Films that contain arsenic: band gap, density of states near the Fermi level and surface energy

Each of the 10 films that contain arsenic in the table was calculated with PBEsol in Quantum ESPRESSO, and the table gives the resulting band gap, density of states near the Fermi level and surface energy.

| crystal | crystal structure | film | band gap (eV) | DOS within 0.2 eV of the Fermi level (states/eV per atom) | surface energy (J/m²) |
|---|---|---|---|---|---|
| SrCo2As2(101) | I4/mmm | 3.7 Å | 0.000 | 0.92 | 1.1 |
| AlGa2Sb2As(100) | I-4m2 | 5.3 Å | 0.000 | 0.33 | 0.3 |
| ZrAs(11-20) | P6_3/mmc | 7.6 Å | 0.000 | 0.58 | 1.6 |
| HfAs(11-20) | P6_3/mmc | 7.5 Å | 0.000 | 0.54 | 1.6 |
| Ta2AsP(100) | Imm2 | 8.4 Å | 0.000 | 0.55 | 2.7 |
| Ga2InSb2As(100) | I-4m2 | 5.5 Å | 0.000 | 0.37 | 0.2 |
| Ta3As2P(010) | Imm2 | 10.2 Å | 0.000 | 0.46 | 2.8 |
| TiAs2(010) | Pnnm | 16.4 Å | 0.000 | 0.49 | 1.2 |
| Mo2As2O(0001) | R-3m | 12.6 Å | 0.000 | 0.86 | 0.8 |
| ZrCuSiAs(100) | P4/nmm | 9.1 Å | 0.000 | 0.40 | 1.8 |

The surface energy ranges from 0.2 J/m² for Ga2InSb2As(100) to 2.8 J/m² for Ta3As2P(010). Knowing the density of states near the Fermi level of a crystal in this set says little about its surface energy.